**Table of minimum direct gap and ionisation energy for sheets that contain oxygen**

The table lists the minimum direct gap and ionisation energy of 11 sheets that contain oxygen, calculated with LDA in VASP. All structures had first been relaxed, using PBE+D3(BJ).

| crystal | form | minimum direct gap (eV) | ionisation energy (eV) |
|---|---|---|---|
| CdBiClO2 | 2 layers | 2.93 | 7.3 |
| As2O3 | 2 layers | 4.04 | 6.3 |
| BiClO | single layer | 3.37 | 7.7 |
| LiPH2O2 | 2 layers | 5.04 | 6.3 |
| LaYI2O2 | 2 layers | 3.47 | 6.5 |
| InBrO | 2 layers | 2.09 | 7.3 |
| Hg2GeO4 | 2 layers | 2.57 | 7.1 |
| PbO | 2 layers | 2.53 | 5.0 |
| SnO | 5 layers | 1.64 | 4.5 |
| V2O5 | 2 layers | 2.03 | 9.1 |
| ZrMo2O8 | single layer | 3.33 | 9.1 |

The largest minimum direct gap in the table belongs to LiPH2O2, 5.04 eV, the smallest to SnO, 1.64 eV. Here the ionisation energy says little about the minimum direct gap.